Calculations with r2SCAN, run in GPAW 26.7.0, provide the minimum direct gaps of the 11 crystals of space group R-3c listed below. The crystal structures used in these calculations had previously been relaxed with PBE. Mean atomic masses are fixed by the chemical formula and therefore require no calculation.

```
crystal    minimum direct gap (eV)  mean atomic mass (u)
In2O3                        1.583                  55.5
NaSr3BiO6                    2.476                  53.7
LiBiO3                       0.903                  52.8
YGaO3                        4.349                  41.3
AlInO3                       2.577                  38.0
Ga2O3                        3.199                  37.5
YScO3                        4.405                  36.4
AlGaO3                       3.517                  28.9
GaBO3                        4.386                  25.7
ScBO3                        4.719                  20.8
Al2O3                        6.780                  20.4
```

As a rule, those crystals whose mean atomic mass is higher have a minimum direct gap that is smaller. An exception is YGaO3 compared with Ga2O3. Its mean atomic mass is higher: 41.3 u versus 37.5 u. Its minimum direct gap is larger: 4.349 eV versus 3.199 eV. In the series Al2O3 6.780 eV, Ga2O3 3.199 eV, In2O3 1.583 eV, where a single element is replaced by the next one down its group, the minimum direct gap decreases at every step. The minimum direct gap ranges from 0.903 eV for LiBiO3 to 6.780 eV for Al2O3.